### Table of electron affinity, ionisation energy and band gap for films with (110) faces that contain oxygen

Values of electron affinity, ionisation energy and band gap for 14 films with (110) faces that contain oxygen. They were calculated in VASP with PBEsol. Relaxation of the structures was done earlier, with PBE.

| crystal | crystal structure | film | electron affinity (eV) | ionisation energy (eV) | band gap (eV) |
|---|---|---|---|---|---|
| GeSnO4(110) | I4_1md | 9.4 Å | 6.51 | 8.0 | 1.497 |
| NbNO(110) | I4_1md | 8.4 Å | 4.62 | 6.3 | 1.709 |
| Cd2As2O7(110) | C2/m | 11.1 Å | 5.58 | 7.3 | 1.745 |
| NaLaO2(110) | – | 8 Å, La at the surface | 1.65 | 3.4 | 1.775 |
| MgZn2O3(110) | Cmc2_1 | 9.7 Å | 3.96 | 5.7 | 1.787 |
| NbBO4(110) | I4_1/amd | 4.4 Å | 5.46 | 7.8 | 2.381 |
| SnSiO4(110) | C222_1 | 15.8 Å | 5.83 | 8.3 | 2.452 |
| BiVO4(110) | I4_1/amd | 10.5 Å | 5.21 | 7.7 | 2.477 |
| Pb2ClOF(110) | Cmme | 8.0 Å | 3.08 | 5.6 | 2.493 |
| SiO2(110) | C222_1 | 8.8 Å | 4.65 | 7.2 | 2.538 |
| ZnBeO2(110) | I-42d | 9.1 Å | 3.77 | 6.4 | 2.599 |
| Mg2As2O7(110) | C2/m | 15.5 Å | 4.43 | 7.6 | 3.180 |
| HfSiO4(110) | I4_1/amd | 4.7 Å | 4.02 | 7.9 | 3.866 |
| AlHO2(110) | Pnma | 4.1 Å | 2.71 | 6.6 | 3.923 |

The electron affinity of GeSnO4(110) is 6.51 eV, the largest here. The electron affinity of NaLaO2(110) is 1.65 eV, the smallest here. A larger electron affinity mostly goes with a higher ionisation energy in this table.

Compare Cd2As2O7(110) with HfSiO4(110). Cd2As2O7(110) has the larger electron affinity (5.58 eV against 4.02 eV), but its ionisation energy is lower (7.3 eV against 7.9 eV). For MgZn2O3(110) and HfSiO4(110), the electron affinity is close (3.96 eV, 4.02 eV). The ionisation energy is 5.7 eV for MgZn2O3(110) and 7.9 eV for HfSiO4(110).